## Crystals of space group C2 that contain oxygen: volume per atom, density, band gap and effective electron mass

Calculated volume per atom, density, band gap and effective electron mass of 8 crystals of space group C2 that contain oxygen. Method PBEsol, program VASP.

| crystal | volume per atom (Å³) | density (g/cm³) | band gap (eV) | electron mass (mₑ) |
|---|---|---|---|---|
| HfWO5 | 12.16 | 8.63 | 2.43 | 1.972 |
| Cu5Ag3O4 | 14.38 | 6.79 | 0.33 | 1.131 |
| Sc2TaNbGe4O16 | 9.96 | 6.32 | 2.98 | 2.810 |
| Ta2AsPO10 | 13.32 | 5.59 | 3.64 | 0.889 |
| CdSi2SnO7 | 12.02 | 5.01 | 2.74 | 0.359 |
| MgGe3O7 | 11.17 | 4.79 | 2.80 | 0.298 |
| Sc3InSi4O14 | 11.65 | 3.80 | 4.04 | 0.645 |
| ZrSi2GeO8 | 17.14 | 2.81 | 4.58 | 0.665 |

On the whole, the higher the density, the smaller the band gap. Sc2TaNbGe4O16 and CdSi2SnO7 go against this. Sc2TaNbGe4O16 has the higher density (6.32 g/cm³ against 5.01 g/cm³) but a larger band gap (2.98 eV against 2.74 eV). The tendency also fails for Ta2AsPO10 and MgGe3O7: with a higher density than MgGe3O7 (5.59 g/cm³ against 4.79 g/cm³), Ta2AsPO10 still has a larger band gap (3.64 eV against 2.80 eV). Crystals that contain silicon (3 of them) average 3.87 g/cm³ in density, against 6.42 g/cm³ for the others. Density is highest for HfWO5 (8.63 g/cm³) and lowest for ZrSi2GeO8 (2.81 g/cm³).